Volume per atom and minimum direct gap for a set of crystals of three elements

This table gathers calculated values of volume per atom and minimum direct gap for 9 crystals of three elements. The calculations used PBEsol and were run in VASP.

```
crystal         structure  volume per atom (Å³)  minimum direct gap (eV)
LiCuS        half-Heusler                  13.7                    0.966
LaBi3O8                Cm                  14.9                    1.244
Ga6AsP5              C222                  20.5                    1.392
MgZn2S3            Pmn2_1                  20.3                    2.345
GeSiO3   cubic perovskite                   9.1                    2.376
LaAuO2               R-3m                  18.9                    2.496
Ba3TiO5            I4/mcm                  17.4                    2.633
CaMgO2               Pmmn                  11.5                    4.262
CsSrBr3                Cm                  41.4                    4.383
```

We find no clear connection between the minimum direct gap and the volume per atom in this set.